For 11 crystals that contain magnesium, we calculated the longitudinal speed of sound and density with PET-OMAD-S, using UPET, and collect the results here.

```
crystal,structure,longitudinal speed of sound (km/s),density (g/cm³)
Mg3ZnO4,P4/mmm,8.528,4.43
Mg8Si3Ge,Pm-3m,6.749,2.30
CaMgSi,P4/nmm,6.626,2.25
NaMg5,P-62m,5.460,1.69
Mg3TeS2,P3m1,4.844,2.84
Ca3MgGe2,Pn-3m,4.689,2.85
Mg4ZnHgSe2S4,Cm,4.488,3.83
MgZn3Se4,Cc,4.254,4.78
MgAgSn,half-Heusler,3.687,6.23
MgZnCd2Te4,Pm,3.384,5.29
MgCdTe2,P-4m2,3.302,4.82
```

Crystals with a higher longitudinal speed of sound tend to have a lower density. Compare Mg3ZnO4 and NaMg5: Mg3ZnO4 has the higher longitudinal speed of sound, 8.528 km/s against 5.460 km/s, yet its density of 4.43 g/cm³ is higher than the 1.69 g/cm³ found for NaMg5. Here too the tendency fails, for MgAgSn and MgCdTe2. MgAgSn has the higher longitudinal speed of sound (3.687 km/s against 3.302 km/s), and still its density is higher (6.23 g/cm³ against 4.82 g/cm³ for MgCdTe2). In this set, the longitudinal speed of sound is highest for Mg3ZnO4 (8.528 km/s) and lowest for MgCdTe2 (3.302 km/s).